## Table of density of states near the Fermi level and density for a set of crystals of space group P-3m1

Listed below are the density of states near the Fermi level and density of 9 crystals of space group P-3m1. All values are calculated, with r2SCAN as the method and VASP as the program.

```
crystal   DOS within 0.2 eV of the Fermi level (states/eV per atom)  density (g/cm³)
CoNiTe2                                                       0.678            8.720
ZrMo3N4                                                       0.371            8.585
Cd3Te2Se                                                      0.299            7.019
In2PN                                                         0.336            6.794
Ga2PN                                                         0.316            5.872
Ti2CN                                                         0.376            5.101
Al3NiCu                                                       0.172            4.829
B2PN                                                          0.270            3.569
Al2PN                                                         0.275            3.545
```

The table shows a tendency for density and density of states near the Fermi level to increase together, though not without exceptions. The comparison of Cd3Te2Se with Ti2CN runs against this tendency. Although the density of Cd3Te2Se is higher, at 7.019 g/cm³ compared with 5.101 g/cm³, its density of states near the Fermi level of 0.299 states/eV per atom is lower than the 0.376 states/eV per atom of Ti2CN. An almost identical density, 8.720 g/cm³ for CoNiTe2 and 8.585 g/cm³ for ZrMo3N4, does not lead to a similar density of states near the Fermi level. The values are 0.678 states/eV per atom and 0.371 states/eV per atom.